Table of density of states near the Fermi level, maximum shift of a host atom and outward shift of the neighbours for point defects in crystals that contain oxygen

For 7 point defects in crystals that contain oxygen, the density of states near the Fermi level, maximum shift of a host atom and outward shift of the neighbours were calculated with PBEsol using Quantum ESPRESSO 7.5. The values are given below.

| crystal | crystal structure | defect | DOS within 0.4 eV of the Fermi level (states/eV per atom) | max. shift of a host atom (Å) | mean outward shift of neighbours (Å) |
|---|---|---|---|---|---|
| TiRu3O8 | R-3 | O vacancy (next to 3 Ru), cell of 23 atoms | 0.7 | 0.20 | 0.058 |
| Sr3AlO | Pm-3m | Al vacancy, cell of 39 atoms | 0.6 | 0.08 | 0.080 |
| IrO2 | P4_2/mnm | O vacancy, cell of 23 atoms | 0.5 | 0.21 | -0.133 |
| TiV3O8 | Cmmm | Ti-on-V antisite (site 1 of 2), cell of 24 atoms | 0.4 | 0.07 | 0.031 |
| TaNb2VO8 | Cmm2 | Nb vacancy (site 2 of 2), cell of 23 atoms | 0.3 | 0.29 | 0.166 |
| BaSrNb2O6 | P4/mmm | Nb vacancy, cell of 29 atoms | 0.1 | 0.33 | 0.162 |
| InAuO2 | R-3m | O vacancy, cell of 27 atoms | 0.0 | 0.85 | -0.269 |

In terms of maximum shift of a host atom, the O vacancy in InAuO2 comes out on top with 0.85 Å, and the Ti-on-V antisite in TiV3O8 at the bottom with 0.07 Å. A higher density of states near the Fermi level mostly goes together with a smaller maximum shift of a host atom in this table. A counterexample is given by the O vacancy in TiRu3O8 and the Ti-on-V antisite in TiV3O8. Although the O vacancy in TiRu3O8 has the higher density of states near the Fermi level (0.7 states/eV per atom against 0.4 states/eV per atom), a larger maximum shift of a host atom is obtained for it (0.20 Å against 0.07 Å).